For 10 crystals that contain platinum, the table lists volume per atom and density as calculated at the PBE+D3(BJ) level in VASP 6.6.1. The mean atomic mass column comes from the formula alone, not from the calculations.

```json
[
  {"crystal": "PtSn", "structure": "NiAs type", "volume per atom (Å³)": 20.20, "mean atomic mass (u)": 156.90, "density (g/cm³)": 12.90},
  {"crystal": "PtSe2", "structure": "R3m", "volume per atom (Å³)": 19.92, "mean atomic mass (u)": 117.67, "density (g/cm³)": 9.81},
  {"crystal": "PtS2", "structure": "R-3m", "volume per atom (Å³)": 19.30, "mean atomic mass (u)": 86.40, "density (g/cm³)": 7.43},
  {"crystal": "PtP", "structure": "wurtzite", "volume per atom (Å³)": 18.51, "mean atomic mass (u)": 113.03, "density (g/cm³)": 10.14},
  {"crystal": "HfPt", "structure": "CsCl type", "volume per atom (Å³)": 17.89, "mean atomic mass (u)": 186.79, "density (g/cm³)": 17.34},
  {"crystal": "PtSe", "structure": "rock salt", "volume per atom (Å³)": 17.82, "mean atomic mass (u)": 137.03, "density (g/cm³)": 12.77},
  {"crystal": "YPt3", "structure": "Cu3Au type", "volume per atom (Å³)": 16.86, "mean atomic mass (u)": 168.54, "density (g/cm³)": 16.60},
  {"crystal": "CePt3B", "structure": "P4mm", "volume per atom (Å³)": 15.96, "mean atomic mass (u)": 147.23, "density (g/cm³)": 15.32},
  {"crystal": "TiPt3", "structure": "Cu3Au type", "volume per atom (Å³)": 14.86, "mean atomic mass (u)": 158.28, "density (g/cm³)": 17.69},
  {"crystal": "FePt", "structure": "P4/mmm", "volume per atom (Å³)": 13.57, "mean atomic mass (u)": 125.46, "density (g/cm³)": 15.35}
]
```

- I see a general tendency for the density to decrease as the volume per atom increases.
- HfPt and CePt3B go against this: HfPt has the larger volume per atom of the two (17.89 Å³ against 15.96 Å³), yet its density is higher (17.34 g/cm³ against 15.32 g/cm³).
- Despite its larger volume per atom, HfPt is denser than CePt3B, because its atoms are heavier on average (186.79 u against 147.23 u). With density equal to mean atomic mass over volume per atom, the mass difference decides the comparison.
- Of all entries, PtSn shows the largest volume per atom (20.20 Å³) and FePt the smallest (13.57 Å³).